We calculated the defect formation energy and gap between filled and empty levels of 10 point defects in crystals that contain aluminium. The method was PBE, and the program was Quantum ESPRESSO.

```
crystal,crystal structure,defect,defect formation energy (eV),gap between filled and empty levels (eV)
AlAs,wurtzite,"As interstitial, cell of 37 atoms",3.8,0.00
Sc3AlGa2N6,C2/m,"Sc vacancy (site 2 of 2), cell of 35 atoms",8.2,0.00
RbAlSiO4,P6_3,"Rb vacancy, cell of 41 atoms",4.6,0.00
ScAlO3,C2/m,"Al vacancy, cell of 29 atoms",11.1,0.00
AlBN2,R3m,"N vacancy (next to 1 B), cell of 27 atoms",4.3,0.14
Al3Ga3P5N,Cm,"Al-on-Ga antisite (next to 2 N and 2 P), cell of 36 atoms",-0.9,0.19
Al3SbAs2,Imm2,"Sb-on-Al antisite (next to 3 As and 1 Sb), cell of 30 atoms",2.1,0.40
GaAlN2,P3m1,"Ga-on-Al antisite (site 2 of 3), cell of 48 atoms",1.8,2.52
Al2GaInO6,Cm,"In-on-Al antisite (6-fold site), cell of 30 atoms",3.3,2.55
Al5GaN6,R3,"Ga-on-Al antisite (site 3 of 3), cell of 48 atoms",1.9,3.52
```

Of the crystals here, 5 contain gallium. For them the mean gap between filled and empty levels is 1.76 eV, against 0.11 eV for the others. The defect formation energy and the gap between filled and empty levels tend to move in opposite ways. A higher defect formation energy usually comes with a smaller gap between filled and empty levels. Among the departures from this tendency is the In-on-Al antisite in Al2GaInO6. Its defect formation energy of 3.3 eV exceeds the −0.9 eV of the Al-on-Ga antisite in Al3Ga3P5N, whereas its gap between filled and empty levels (2.55 eV) is larger than the 0.19 eV found for the Al-on-Ga antisite in Al3Ga3P5N.

All defects here carry no charge. The energies assume that atoms are exchanged with the pure elements.